The following values of the formation energy and band gap refer to 12 crystals of space group Ima2 and were obtained from PBE calculations performed with CP2K 2026.2.

```
crystal  formation energy (eV/atom)  band gap (eV)
NbSiC2                        0.133          0.000
Ge2TeS3                      -0.098          0.000
GaAlSb2                      -0.184          0.210
Sn2TeS3                      -0.249          0.000
Ga2AsP                       -0.395          0.669
In2TeS                       -0.408          0.000
Mo2TeS3                      -0.530          0.000
GaAlP2                       -0.571          1.615
HfTaSi                       -0.686          0.000
SiGeO4                       -2.034          3.772
HfGeO4                       -2.390          3.825
HfSiO4                       -2.997          4.800
```

For most pairs of crystals in the table, the one with the higher formation energy has the smaller band gap. Ga2AsP and HfTaSi illustrate that the relation is not strict: Ga2AsP has the higher formation energy of the two (-0.395 eV/atom against -0.686 eV/atom), yet the larger band gap (0.669 eV against 0.000 eV). At the upper end of the formation energy values stands NbSiC2, with 0.133 eV/atom. At the lower end stands HfSiO4, with -2.997 eV/atom. Of the crystals listed, 3 contain oxygen. Their formation energy averages -2.474 eV/atom, while the remaining crystals average -0.332 eV/atom.